**Table of formation energy and mean nearest-neighbour distance for crystals of two elements**

For 18 crystals of two elements, the formation energy and mean nearest-neighbour distance were computed with PET-OMat-S using UPET, and the results are given in the table.

| crystal | structure | formation energy (eV/atom) | mean nearest-neighbour distance (Å) |
|---|---|---|---|
| Cs2Te3 | Cmc2_1 | -0.7750 | 3.24 |
| LaSi | Cmcm | -0.7373 | 2.83 |
| Nb5Si3 | I4/mcm | -0.6697 | 2.57 |
| Ta2Si | I4/mcm | -0.5685 | 2.61 |
| Mo4N3 | I4/mmm | -0.2612 | 2.13 |
| MoN | zinc blende | -0.1577 | 2.01 |
| MnBe12 | I4/mmm | -0.0901 | 2.13 |
| Al4Cu | I4/mmm | -0.0716 | 2.70 |
| InAg | R-3m | -0.0013 | 3.01 |
| Cu5Sn | R32 | 0.0240 | 2.63 |
| MnFe3 | P-6m2 | 0.0390 | 2.41 |
| GaSb | Immm | 0.0462 | 2.89 |
| FeCo | R-3m | 0.0567 | 2.51 |
| InNi | R-3m | 0.0976 | 2.68 |
| Co2Ir | I4/mcm | 0.3727 | 2.33 |
| HfV | WC type | 0.3764 | 2.90 |
| Si2Sn | antifluorite | 0.7398 | 2.86 |
| Co2Ag | I4/mcm | 0.7591 | 2.28 |

Of the crystals listed, Co2Ag has the highest formation energy, at 0.7591 eV/atom, and Cs2Te3 has the lowest, at -0.7750 eV/atom. For the crystals listed, the mean nearest-neighbour distance varies without any clear dependence on the formation energy. Co2Ir and HfV have nearly the same formation energy (0.3727 eV/atom and 0.3764 eV/atom), but their mean nearest-neighbour distance differs clearly: 2.33 Å against 2.90 Å. Taken as a group, the 3 crystals that contain cobalt average 0.3962 eV/atom in formation energy. The others average -0.1340 eV/atom.